**Calculated surface energy, work function and density of states near the Fermi level of films that contain aluminium**

For 10 films that contain aluminium, the table gives the surface energy, work function and density of states near the Fermi level as calculated with PBEsol. The calculations were run in GPAW.

```
crystal         crystal structure    film  surface energy (J/m²)  work function (eV)  DOS within 0.2 eV of the Fermi level (states/eV per atom)
Al2NiRu(110)               P4/mmm  12.6 Å                  2.189               4.872                                                       0.48
TiTaAl6(010)                 C2/m   9.5 Å                  2.091               4.425                                                       0.59
Al3CoCu(11-20)               P3m1   8.1 Å                  1.776               4.672                                                       0.48
Al2Ni(11-20)            CdI2 type   4.2 Å                  1.632               4.474                                                       0.58
LaAl2Pd2(100)              P4/nmm   8.8 Å                  1.320               3.917                                                       0.73
YAl3(0001)               P6_3/mmc   4.6 Å                  1.272               3.670                                                       0.39
Al2Cu(001)                   P2/m   6.6 Å                  1.099               4.320                                                       0.50
Zn2Al3(010)                  Immm  21.3 Å                  1.054               4.106                                                       0.36
BaAl4(100)                 I4/mmm   4.5 Å                  0.935               3.484                                                       0.71
AlBSbN(11-20)                 R3m   8.5 Å                  0.567               4.310                                                       0.13
```

In this table, a larger work function mostly goes along with a higher surface energy. YAl3(0001) and AlBSbN(11-20) are one counterexample. The work function of AlBSbN(11-20) (4.310 eV) is larger than that of YAl3(0001) (3.670 eV), but the surface energy of AlBSbN(11-20) (0.567 J/m²) is lower than that of YAl3(0001) (1.272 J/m²). The highest surface energy in the table belongs to Al2NiRu(110) (2.189 J/m²), and the lowest to AlBSbN(11-20) (0.567 J/m²).